For 10 sheets that contain selenium, the mean nearest-neighbour distance and in-plane Young's modulus were computed with VASP using r2SCAN. The values are collected in the table below.

| crystal | mean nearest-neighbour distance (Å) | in-plane Young's modulus (N/m) |
|---|---|---|
| BiSbTe2Se | 2.9622 | 61 |
| TiTeSe | 2.6236 | 65 |
| TiSe2 | 2.5556 | 66 |
| Al2GaIn3Se3S3 | 2.4822 | 67 |
| ZrSe2 | 2.6977 | 68 |
| AlInSeS | 2.4891 | 68 |
| PtSeS | 2.4274 | 81 |
| Re2SeS3 | 2.4081 | 93 |
| MoSeS | 2.4452 | 121 |
| Mo2SeS3 | 2.4238 | 126 |

The table shows a general tendency for the mean nearest-neighbour distance to decrease with increasing in-plane Young's modulus, even if individual crystals depart from it. A comparison of ZrSe2 with TiSe2 runs the other way. With 68 N/m against 66 N/m, the in-plane Young's modulus of ZrSe2 is higher, while its mean nearest-neighbour distance, 2.6977 Å against 2.5556 Å, is larger. No crystal in the table exceeds BiSbTe2Se in mean nearest-neighbour distance (2.9622 Å), and none falls below Re2SeS3 (2.4081 Å).